Data: minimum optical phonon frequency, mean nearest-neighbour distance and density of 21 crystals that contain scandium, each value calculated in SevenNet with SevenNet-l3i5.

| crystal | structure | min. optical phonon at Γ (cm⁻¹) | mean nearest-neighbour distance (Å) | density (g/cm³) |
|---|---|---|---|---|
| Ho3ScN4 | Pm-3m | 86.8 | 2.402 | 8.927 |
| Sc2Zn4CoPb4 | Pmm2 | 26.3 | 2.836 | 8.868 |
| ScTaPb2O6 | P4/mmm | -150.1 | 2.160 | 8.848 |
| ScNbPb2O6 | P4/mmm | -223.2 | 2.170 | 7.726 |
| RbScRu2O6 | I-42m | -173.9 | 2.084 | 5.927 |
| KScAg4O4 | I-4m2 | -256.7 | 2.109 | 5.892 |
| Sc2SnPbO6 | P4/mmm | -293.2 | 2.216 | 5.797 |
| La2YScO6 | P3m1 | 50.7 | 2.296 | 5.787 |
| ScGa3Cu4O8 | P-3m1 | 30.7 | 1.905 | 5.611 |
| KScRu2O6 | I-42m | -199.0 | 2.070 | 5.418 |
| NaScRu2O6 | I-42m | -227.2 | 2.047 | 5.371 |
| LaScAl2O6 | Imm2 | -107.0 | 1.976 | 5.273 |
| BaSc2ZrO6 | R32 | -231.0 | 2.085 | 5.063 |
| ScAl5WO12 | P1 | 148.4 | 1.897 | 4.944 |
| Sc6GaTe2 | P-62m | 60.3 | 2.909 | 4.809 |
| YScAlN3 | Imm2 | -216.4 | 2.160 | 4.755 |
| YSc4Al2N7 | I4mm | -236.8 | 2.108 | 4.388 |
| ScTiO3 | R-3c | -228.4 | 2.023 | 4.214 |
| Sc2InAs2P | P-6m2 | -39.6 | 2.575 | 4.043 |
| MgSc4ZnO8 | F-43m | 114.7 | 2.068 | 3.857 |
| Sc2CdO4 | I-4 | 120.0 | 2.033 | 3.602 |

For these crystals, the density gives no clear indication of the minimum optical phonon frequency. The minimum optical phonon frequency ranges from -293.2 cm⁻¹ for Sc2SnPbO6 to 148.4 cm⁻¹ for ScAl5WO12. For Ho3ScN4, the density is 8.927 g/cm³ and the minimum optical phonon frequency is 86.8 cm⁻¹. For ScTaPb2O6, these are 8.848 g/cm³ and -150.1 cm⁻¹. The density is nearly the same, the minimum optical phonon frequency clearly is not. Series with one element going down a group: NaScRu2O6 -227.2 cm⁻¹, KScRu2O6 -199.0 cm⁻¹, RbScRu2O6 -173.9 cm⁻¹. The minimum optical phonon frequency rises throughout.

Convention: a minus sign on a phonon frequency marks it as imaginary. Any such value means that the structure, as given, is not stable. Calculations of this kind do not show whether all of these crystals can be made. Some of them exist only on paper.